This table shows the electron affinity, ionisation energy and minimum direct gap of 20 films that contain antimony. None of the values is measured: all were calculated in VASP with r2SCAN. Before these calculations, the structures had been relaxed with another method, PBEsol.

| crystal | crystal structure | film | electron affinity (eV) | ionisation energy (eV) | minimum direct gap (eV) |
|---|---|---|---|---|---|
| Sn2Sb2Te4Se(010) | Cm | 6.1 Å | 3.69 | 4.27 | 0.581 |
| In5Bi2Sb3(110) | – | 12 Å, Bi at the surface | 3.57 | 4.33 | 0.787 |
| Mg4Sb2O(001) | I4/mmm | 21.6 Å | 4.22 | 4.37 | 0.729 |
| Sn2Sb2Te5(010) | Cm | 12.4 Å | 4.04 | 4.50 | 0.551 |
| BiSb(11-20) | R3m | 13.3 Å | 4.24 | 4.56 | 0.452 |
| AlInB2Sb4(010) | Cm | 8.1 Å | 4.35 | 4.84 | 0.559 |
| AlGaInBiSb4(100) | I-4 | 6.4 Å | 4.13 | 4.96 | 0.844 |
| GaIn4Sb5(100) | Imm2 | 4.6 Å | 3.71 | 4.98 | 1.424 |
| Al2In3Sb4As(11-20) | R3m | 8.9 Å | 3.95 | 5.00 | 1.405 |
| Sb4Te5Se(010) | C2/m | 4.2 Å | 3.60 | 5.00 | 1.405 |
| GaInSbP(11-20) | P3m1 | 8.4 Å | 3.86 | 5.02 | 1.288 |
| Al4GaSb5(100) | Imm2 | 8.7 Å | 4.12 | 5.02 | 0.916 |
| Ga4InSbAs4(11-20) | R3m | 8.3 Å | 3.92 | 5.05 | 1.354 |
| Ga3In3SbAs5(100) | – | 12 Å, Sb at the surface | 3.78 | 5.10 | 1.326 |
| In3Sb2P(10-10) | – | 12 Å, P at the surface | 4.42 | 5.11 | 0.689 |
| In2SbN(11-20) | R3m | 3.9 Å | 3.92 | 5.15 | 1.334 |
| Al2SbAs(11-20) | R3m | 10.5 Å | 4.49 | 5.21 | 1.200 |
| AlB2Sb2As(11-20) | P3m1 | 3.8 Å | 4.02 | 5.30 | 1.466 |
| Si15Sb2N18(0001) | – | 7 Å, Sb at the surface | 3.66 | 5.44 | 1.813 |
| KSbF6(001) | Fm-3m | 13.6 Å | 3.98 | 10.11 | 6.135 |

If we compare the ionisation energy with the minimum direct gap, we see a general tendency for a higher ionisation energy to come with a larger minimum direct gap. In3Sb2P(10-10) and GaIn4Sb5(100) are one example that goes against this tendency. In3Sb2P(10-10) has the higher ionisation energy (5.11 eV against 4.98 eV), but its minimum direct gap is smaller: 0.689 eV against 1.424 eV.

A further exception is Al2SbAs(11-20) compared with Al2In3Sb4As(11-20): its ionisation energy is higher (5.21 eV against 5.00 eV), yet its minimum direct gap is smaller (1.200 eV against 1.405 eV). The minimum direct gap of KSbF6(001), 6.135 eV, is the largest in the table, while that of BiSb(11-20), 0.452 eV, is the smallest.